# On the densities of states near the Fermi level of crystals that contain hafnium

For 12 crystals that contain hafnium I calculated the densities of states near the Fermi level with PBE, using VASP, and the following table sets out the results. I should add that the structures themselves were relaxed earlier with PBEsol, not with the method used for these values. Unlike the other values, the mean atomic mass follows from the chemical formula and not from the calculations.

```
crystal           mean atomic mass (u)  DOS within 0.2 eV of the Fermi level (states/eV per atom)
Hf4ZnSn (C2/m)                  149.68                                                       0.46
HfTa2C3 (P-3m1)                  96.07                                                       0.27
Hf3C2N (I4/mmm)                  95.58                                                       0.19
HfTiGe2 (Pmma)                   92.90                                                       0.48
ZrHfN2 (Pmmn)                    74.43                                                       0.26
HfTi2TaSi4 (Pm)                  70.94                                                       0.45
HfTiSi2 (Pmn2_1)                 70.63                                                       0.27
Zr2HfTiSi4 (Pm)                  65.14                                                       0.27
Hf2TiNb2C5 (R3m)                 65.07                                                       0.29
HfTiNb2C4 (C2/m)                 57.53                                                       0.32
HfNbO4 (P-4m2)                   55.90                                                       0.64
HfTi2N3 (I4/mmm)                 52.71                                                       0.36
```

I can make out no clear relation between density of states near the Fermi level and mean atomic mass in this table. The mean density of states near the Fermi level is 0.27 states/eV per atom for the 4 crystals that contain carbon and 0.40 states/eV per atom for all others. Of the crystals in the table, HfNbO4 has the highest density of states near the Fermi level (0.64 states/eV per atom) and Hf3C2N the lowest (0.19 states/eV per atom).